I run LAK calculations in VASP for 8 crystals that contain oxygen, and the table shows the resulting minimum direct gaps. Before these calculations, PBE serves to relax the crystal structures. The mean atomic mass is taken from the formula, not from the calculations. Keep in mind that calculations like these say nothing about whether each crystal can be made. Some exist only on paper.

```
crystal    structure  mean atomic mass (u)  minimum direct gap (eV)
Ba2PbO4       I4/mmm                  78.0                    2.005
BaSn2PbO6       Amm2                  67.8                    2.568
BaTi2PbO6     P4/mmm                  53.6                    2.466
NaLiTa2O6     P4/mmm                  48.8                    3.085
WMoO6         P2_1/m                  47.0                    0.562
Y2O3            Pbcn                  45.2                    4.982
NaLaZr2O6      I-42m                  44.0                    4.377
ZnSO4          F-43m                  26.9                    4.941
```

The minimum direct gap is largest for Y2O3, at 4.982 eV, and smallest for WMoO6, at 0.562 eV. The mean atomic mass and the minimum direct gap mostly run against each other. A higher mean atomic mass usually comes with a smaller minimum direct gap. Compare BaSn2PbO6 with WMoO6. The mean atomic mass is 67.8 u for BaSn2PbO6 and 47.0 u for WMoO6. The minimum direct gap is 2.568 eV and 0.562 eV. So BaSn2PbO6 has the higher mean atomic mass and yet the larger minimum direct gap.